The volume per atom and formation energy given here for 8 crystals of space group P4/mmm are computed values. They come from PBE calculations carried out with VASP.

```
crystal	volume per atom (Å³)	formation energy (eV/atom)
RbNdFe4As4	19.5	-0.44
TlAgI2	33.3	-0.33
CsLaNb2O7	16.1	-2.88
CoPdSi2	12.5	-0.30
WGeO4	10.0	-1.41
Ta2Al5Cu	15.8	-0.20
Si3GeO8	8.4	-1.37
BaPd2As2	22.5	-0.77
```

The formation energy of Ta2Al5Cu is the highest in this set, at −0.20 eV/atom. At the other end, CsLaNb2O7 has a formation energy of −2.88 eV/atom. Knowing the volume per atom of a crystal in this table does not help predict its formation energy.